**Crystals that contain aluminium: density, minimum direct gap and mean nearest-neighbour distance**

I ran WC calculations in Quantum ESPRESSO 7.5 on 6 crystals that contain aluminium, and the table below collects their density, minimum direct gap and mean nearest-neighbour distance. The mean atomic mass is not a calculated result. It follows directly from the formula.

| crystal | structure | density (g/cm³) | minimum direct gap (eV) | mean nearest-neighbour distance (Å) | mean atomic mass (u) |
|---|---|---|---|---|---|
| CdAl2O4 | spinel | 5.16 | 2.66 | 1.97 | 32.91 |
| Al2PN | Pmc2_1 | 2.78 | 0.62 | 2.03 | 24.74 |
| Al2S3 | R-3c | 2.91 | 2.65 | 2.37 | 30.03 |
| Al2InP3 | P3m1 | 3.27 | 1.79 | 2.40 | 43.62 |
| Al2InAs3 | P3m1 | 4.45 | 0.82 | 2.48 | 65.59 |
| Al2InSb3 | P3m1 | 4.78 | 0.66 | 2.69 | 89.01 |

The highest density in the table belongs to CdAl2O4, at 5.16 g/cm³, and the lowest to Al2PN, at 2.78 g/cm³. I see a tendency for a higher mean atomic mass to go with a higher density. It is not without exceptions. I note an exception in Al2InAs3 and CdAl2O4. The mean atomic mass is 65.59 u for Al2InAs3 and 32.91 u for CdAl2O4, and the density is 4.45 g/cm³ and 5.16 g/cm³, so the density of Al2InAs3 is lower. I find Al2InAs3 less dense than CdAl2O4 even though its atoms are heavier. They occupy more room (24.45 Å³ versus 10.60 Å³ per atom), and since density is mass per volume, that is what makes the difference. Down the group, the density grows step by step: Al2InP3 3.27 g/cm³, Al2InAs3 4.45 g/cm³, Al2InSb3 4.78 g/cm³.